Formation energy and minimum optical phonon frequency of crystals that contain mercury

I calculated the formation energy and minimum optical phonon frequency of 10 crystals that contain mercury with r2SCAN, using the unnamed plane-wave code, and the table lists the results. Mean atomic masses are taken from the formula of each crystal. They are not calculated results.

\begin{tabular}{lrrr}
\hline
crystal & formation energy (eV/atom) & min. optical phonon at Γ (cm⁻¹) & mean atomic mass (u) \\
\hline
MgHg2Te3 (P3m1) & -0.48 & 18.8 & 135 \\
Zn5Hg2Te6S (R3m) & -0.46 & 15.0 & 109 \\
MgHg3Te4 (P-43m) & -0.40 & 14.3 & 142 \\
HgZnTe2 (P3m1) & -0.35 & 26.5 & 130 \\
HgS (P6\_3mc) & -0.23 & 13.7 & 116 \\
HgPbTe2 (R3m) & -0.22 & 10.2 & 166 \\
Cu2HgSnTe4 (I-42m) & -0.19 & 36.2 & 120 \\
Cu2HgGeTe4 (I-42m) & -0.15 & 36.3 & 114 \\
NiCu2Hg (P4/mmm) & 0.13 & 100.5 & 97 \\
LiHgSi12 (P6/mmm) & 0.54 & -147.8 & 39 \\
\hline
\end{tabular}

- No crystal here exceeds the minimum optical phonon frequency of NiCu2Hg, which is 100.5 cm⁻¹, and none falls below that of LiHgSi12, which is -147.8 cm⁻¹.
- I find no clear connection between minimum optical phonon frequency and mean atomic mass among these crystals.
- Among the crystals that contain copper, 3 in all, the minimum optical phonon frequency averages 57.7 cm⁻¹. The remaining crystals average -7.0 cm⁻¹.

A negative entry in the phonon table is not a true negative frequency but an imaginary one, and it tells me that the structure cannot be stable in this form. I cannot tell from these calculations whether every one of these crystals can be made. Some are known only on paper.